Ionisation energy, minimum direct gap and layer spacing of sheets that contain iodine

I calculated the ionisation energy, minimum direct gap and layer spacing of 7 sheets that contain iodine with r2SCAN+D3(BJ). The program used was the unnamed code. The results are collected in the table.

```
crystal       form  ionisation energy (eV)  minimum direct gap (eV)  layer spacing (Å)
NbI2O     2 layers                    5.50                      1.2              7.449
ThTe2I2   3 layers                    5.62                      1.3              7.301
BiSbS2I2  2 layers                    5.90                      2.0              8.609
Ga2SnI6   2 layers                    5.98                      2.5              7.757
ZnI2      2 layers                    6.26                      3.1              6.304
LaYI2O2   2 layers                    6.69                      4.2              9.275
MgI2      2 layers                    6.72                      4.7              6.907
```

The largest minimum direct gap in the table belongs to MgI2 (4.7 eV). The smallest minimum direct gap belongs to NbI2O (1.2 eV). Sorting the crystals by ionisation energy gives exactly the same order as sorting them by minimum direct gap. There is no exception.